Density and volume per atom of crystals that contain yttrium

Calculated density and volume per atom for 8 crystals that contain yttrium. Method: MACE-MPA-0. Code: MACE.

```
crystal               density (g/cm³)  volume per atom (Å³)
YNiBi (half-Heusler)            8.613                  22.9
Y2Pt2GeSn (P-4m2)               8.835                  23.8
YMn2Ge2C (P4/mmm)               6.921                  14.2
YBi2 (Cmce)                     9.142                  30.7
YSi (Cmcm)                      4.472                  21.7
Y2Ru2O7 (Fd-3m)                 6.052                  12.3
YTiAl2O6 (R3)                   4.565                  10.4
YPtSn2 (P4/mmm)                 9.713                  22.3
```

For density, YPtSn2 is at the top with 9.713 g/cm³ and YSi at the bottom with 4.472 g/cm³. Crystals with a higher density mostly have a larger volume per atom too. Not without exceptions. Compare Y2Ru2O7 and YSi. Y2Ru2O7 has the higher density, 6.052 g/cm³ against 4.472 g/cm³. But its volume per atom is smaller, 12.3 Å³ against 21.7 Å³. Density is the mean atomic mass divided by the volume per atom. With mass in u and volume in Å³, multiply by 1.6605 to get g/cm³.